# Computed values for crystals of space group Fdd2: density, volume per atom and minimum direct gap

Below, the density, volume per atom and minimum direct gap of 11 crystals of space group Fdd2 are shown. These values were obtained from PBEsol calculations in GPAW 26.7.0. The mean atomic mass is fixed by the formula. It is not obtained from the calculations.

| crystal | density (g/cm³) | volume per atom (Å³) | minimum direct gap (eV) | mean atomic mass (u) |
|---|---|---|---|---|
| Cs2Te | 4.08 | 53.3 | 2.111 | 131.1 |
| Sr3As2 | 3.84 | 35.7 | 0.886 | 82.5 |
| Sb2Se5 | 5.08 | 29.8 | 1.213 | 91.2 |
| As2Se5 | 4.40 | 29.3 | 1.511 | 77.8 |
| P2Se5 | 3.86 | 28.1 | 0.514 | 65.3 |
| ZrP2S6 | 2.33 | 27.4 | 2.040 | 38.4 |
| HfP2S6 | 2.94 | 27.2 | 2.288 | 48.1 |
| TiP2S6 | 2.17 | 25.7 | 1.418 | 33.6 |
| Sr3P4 | 3.64 | 25.2 | 1.008 | 55.3 |
| PtF4 | 7.01 | 12.8 | 1.359 | 54.2 |
| ZrSiN2F2 | 4.32 | 11.9 | 3.046 | 30.9 |

Of all entries, the volume per atom of Cs2Te is largest (53.3 Å³). That of ZrSiN2F2 is smallest (11.9 Å³). When the crystals are compared, a larger volume per atom is usually matched by a higher mean atomic mass. Against this tendency, the mean atomic mass of ZrP2S6 (38.4 u) is lower than that of Sr3P4 (55.3 u), although ZrP2S6 has a larger volume per atom (27.4 Å³ against 25.2 Å³).